**Computed shear modulus, lattice parameter b and transverse speed of sound for a set of crystals of space group Pmm2 that contain nickel**

The table lists 9 crystals of space group Pmm2 that contain nickel with their shear modulus, lattice parameter b and transverse speed of sound, calculated with MEAM in LAMMPS 22 Jul 2025.

| crystal | shear modulus (GPa) | b (Å) | transverse speed of sound (km/s) |
|---|---|---|---|
| Mn2FeCo3Ni6 | 78 | 3.566 | 3.022 |
| MnCo2Ni | 73 | 3.565 | 2.933 |
| FeCoNi6 | 85 | 5.001 | 3.117 |
| MnFeNi6 | 75 | 5.014 | 2.962 |
| Co7Ni | 89 | 4.995 | 3.160 |
| MnFeCoNi5 | 81 | 3.554 | 3.083 |
| FeCo2Ni | 81 | 3.582 | 3.069 |
| MnFe2CoNi8 | 86 | 3.555 | 3.167 |
| MnCoNi6 | 83 | 5.000 | 3.095 |

Crystals with a higher shear modulus mostly have a higher transverse speed of sound as well. Co7Ni and MnFe2CoNi8 run against this. Co7Ni has the higher shear modulus (89 GPa against 86 GPa), but its transverse speed of sound, 3.160 km/s, is lower than the 3.167 km/s of MnFe2CoNi8. Calculations of this kind do not show whether all of these crystals can be made. Some of them exist only on paper.